This brief covers 11 films that contain oxygen. The mean nearest-neighbour distance and surface energy in the table come from my SevenNet-l3i5 calculations in SevenNet 0.13.0.

| crystal | crystal structure | film | mean nearest-neighbour distance (Å) | surface energy (J/m²) |
|---|---|---|---|---|
| CaCdS2O8(010) | Amm2 | 6.9 Å | 1.626 | 0.18 |
| AlGaO3(0001) | R-3 | 17.7 Å | 1.882 | 0.87 |
| ScGaO3(001) | C2/m | 11.7 Å | 1.889 | 1.38 |
| ScAlO3(11-20) | R3c | 10.1 Å | 1.907 | 1.44 |
| MgZnO2(11-20) | R3m | 6.5 Å | 1.926 | 1.08 |
| HfO2(101) | P4_2/nmc | 11.9 Å | 2.055 | 1.07 |
| SnO2(100) | rutile | 12.1 Å | 2.065 | 1.09 |
| HfCdO3(001) | C2/m | 14.1 Å | 2.066 | 0.85 |
| SrZrO3(001) | Pnma | 5.8 Å | 2.111 | 0.94 |
| KLaHf2O6(100) | I-42m | 8.5 Å | 2.132 | 1.02 |
| Sr2ZrHfO6(100) | I4/m | 11.6 Å | 2.136 | 1.08 |

In this table, the mean nearest-neighbour distance and the surface energy show no clear relation. AlGaO3(0001) and ScGaO3(001) have nearly the same mean nearest-neighbour distance (1.882 Å and 1.889 Å), but clearly different surface energies: 0.87 J/m² and 1.38 J/m². For surface energy, the range runs from 0.18 J/m² for CaCdS2O8(010) up to 1.44 J/m² for ScAlO3(11-20).